A table of crystals of three elements: mean nearest-neighbour distance, formation energy and density

Using r2SCAN+D3(BJ) in GPAW, we calculated the mean nearest-neighbour distance, formation energy and density of 11 crystals of three elements, and the results are collected in the table below. The mean atomic mass in the table is not a calculated result, but follows directly from each formula.

| crystal | structure | mean atomic mass (u) | mean nearest-neighbour distance (Å) | formation energy (eV/atom) | density (g/cm³) |
|---|---|---|---|---|---|
| MgTiS3 | P4mm | 33.67 | 2.3181 | −1.29 | 2.29 |
| Sn2SeS3 | P2_1/m | 68.76 | 2.5783 | −0.56 | 4.79 |
| Hf3TiS8 | P2/m | 69.98 | 2.4926 | −1.81 | 5.40 |
| WSeS | R3m | 98.29 | 2.4483 | −0.81 | 8.51 |
| W2TeSe3 | P3m1 | 122.03 | 2.5633 | −0.48 | 9.38 |
| MgBe7C4 | P-43m | 11.29 | 1.9150 | −0.08 | 2.49 |
| TaPt2Se6 | C2/m | 116.10 | 2.5238 | −0.52 | 8.75 |
| WTeS | P-6m2 | 114.50 | 2.5663 | −0.47 | 8.94 |
| KCuTe | P4/nmm | 76.75 | 2.9316 | −0.63 | 4.86 |
| MgSnN2 | P3m1 | 42.76 | 2.0354 | −0.43 | 5.13 |
| GaInS2 | P6_3mc | 62.17 | 2.4305 | −0.77 | 4.33 |

The mean nearest-neighbour distance and the mean atomic mass move together for most of these crystals, a larger mean nearest-neighbour distance generally coming with a higher mean atomic mass. One pair that breaks the pattern is Sn2SeS3 and WSeS. Although Sn2SeS3 has a larger mean nearest-neighbour distance (2.5783 Å, compared with 2.4483 Å for WSeS), its mean atomic mass is lower (68.76 u, compared with 98.29 u).